Using WC as implemented in SIESTA, we computed the densities of states near the Fermi level of 8 crystals of three elements, and the table shows them side by side. The structures themselves come from an earlier relaxation with PBE. No calculation is behind the mean atomic mass. The formula of each crystal determines it.

| crystal | structure | DOS within 0.2 eV of the Fermi level (states/eV per atom) | mean atomic mass (u) |
|---|---|---|---|
| Ti2CN | R-3m | 0.3 | 30.4 |
| CrMoB2 | I4_1md | 0.5 | 42.4 |
| SrGa2H2 | P-3m1 | 0.0 | 45.8 |
| Nb2VN3 | Immm | 0.6 | 46.5 |
| ZrCu6Mo | Pmm2 | 0.4 | 71.1 |
| ZrHfN2 | P-6m2 | 0.3 | 74.4 |
| BaGa4Cu3 | P4/mmm | 0.4 | 75.9 |
| Ta4NbC5 | R-3m | 0.3 | 87.7 |

As far as this table goes, density of states near the Fermi level and mean atomic mass appear unrelated. The highest density of states near the Fermi level in the table belongs to Nb2VN3, at 0.6 states/eV per atom, and the lowest density of states near the Fermi level to SrGa2H2, at 0.0 states/eV per atom.